Here are 13 films with (110) faces. For each one we give the surface energy, maximum atomic spin moment, work function and mean nearest-neighbour distance, calculated with PBE in the unnamed code.

\begin{tabular}{lrrrrrr}
\hline
crystal & crystal structure & film & surface energy (J/m²) & max. spin moment of an atom (μB) & work function (eV) & mean nearest-neighbour distance (Å) \\
\hline
TiTaO4(110) & I4\_1md & 7.1 Å & 0.82 & 0.1 & 4.4 & 1.91 \\
GdScSi2(110) & Amm2 & 8.4 Å & 1.10 & 7.0 & 3.6 & 2.62 \\
MnAlNiSi(110) & F-43m & 4.0 Å & 1.24 & 3.0 & 4.6 & 2.42 \\
CuAuPtRu(110) & Pmm2 & 4.5 Å & 1.37 & 0.3 & 5.2 & 2.60 \\
Al2CoCu(110) & P4/mmm & 8.2 Å & 1.55 & 0.6 & 4.7 & 2.47 \\
MnAl2Ni(110) & P4/mmm & 5.9 Å & 1.80 & 3.1 & 4.7 & 2.49 \\
ScTaFeCo(110) & P4mm & 4.3 Å & 1.85 & 1.2 & 3.9 & 2.44 \\
MnCo2Ni(110) & Pmm2 & 4.1 Å & 1.99 & 3.5 & 4.7 & 2.39 \\
Fe2NiRu(110) & P4/mmm & 8.4 Å & 2.02 & 2.9 & 4.8 & 2.46 \\
Al5CoNi4(110) & P4/m & 18.3 Å & 2.07 & 0.3 & 4.3 & 2.46 \\
MnFeNi(110) & I4mm & 3.5 Å & 2.10 & 3.6 & 4.4 & 2.42 \\
Fe3CoNi2(110) & Pmmm & 6.2 Å & 2.15 & 2.8 & 4.9 & 2.49 \\
TiFeB2(110) & Pmn2\_1 & 8.0 Å & 2.91 & 1.4 & 4.4 & 1.96 \\
\hline
\end{tabular}

Knowing the mean nearest-neighbour distance of a crystal in this table does not tell you much about its maximum atomic spin moment. The largest maximum atomic spin moment belongs to GdScSi2(110) (7.0 μB). The smallest maximum atomic spin moment belongs to TiTaO4(110) (0.1 μB). Compare GdScSi2(110) with CuAuPtRu(110). The mean nearest-neighbour distance is almost equal (2.62 Å and 2.60 Å). The maximum atomic spin moment is not: 7.0 μB for GdScSi2(110), 0.3 μB for CuAuPtRu(110).